Table of density of states near the Fermi level and lattice parameter c for crystals of space group P-6 that contain nitrogen

Calculations with PBE in VASP 6.6.1 gave the density of states near the Fermi level and lattice parameter c shown here for 7 crystals of space group P-6 that contain nitrogen.

| crystal | DOS within 0.2 eV of the Fermi level (states/eV per atom) | c (Å) |
|---|---|---|
| Ta2VN3 | 0.20 | 2.85 |
| Ta2CrN3 | 0.39 | 2.86 |
| TiTa2N3 | 0.25 | 2.89 |
| Ta2MoN3 | 0.44 | 2.91 |
| Ta2WN3 | 0.39 | 2.92 |
| Ta2NbN3 | 0.11 | 2.92 |
| ZrTa2N3 | 0.23 | 2.97 |

The density of states near the Fermi level is highest for Ta2MoN3 (0.44 states/eV per atom) and lowest for Ta2NbN3 (0.11 states/eV per atom). The data give no consistent trend of density of states near the Fermi level with lattice parameter c. Along the series Ta2CrN3 0.39 states/eV per atom, Ta2MoN3 0.44 states/eV per atom, Ta2WN3 0.39 states/eV per atom, the density of states near the Fermi level does not change monotonically down the group.